The table below gives the volume per atom, formation energy and density of 7 crystals that contain germanium, calculated with rev-vdW-DF2 in CP2K 2026.2. Unlike the other columns, the mean atomic mass is taken from the formula rather than from the calculations.

```
crystal     structure  mean atomic mass (u)  volume per atom (Å³)  formation energy (eV/atom)  density (g/cm³)
GePb4C3          Amm2                117.18                23.259                      1.2916            8.366
GeSn5C4           R3m                 71.42                19.029                      0.8417            6.233
Si3Ge4C            Pm                 48.35                19.285                      0.3058            4.163
Si8GeSn           R3m                 41.60                22.067                      0.0926            3.131
BaGeH4         P4/nmm                 35.67                13.767                     -0.1562            4.302
Ge8Te4SeS3       R-3m                 79.16                24.357                     -0.2496            5.397
YRe2GeC          Cmcm                109.19                16.109                     -0.2496           11.256
```

The 4 crystals that contain carbon have a mean formation energy of 0.5474 eV/atom, against -0.1044 eV/atom for the rest. No clear relationship between the formation energy and the volume per atom emerges from this table.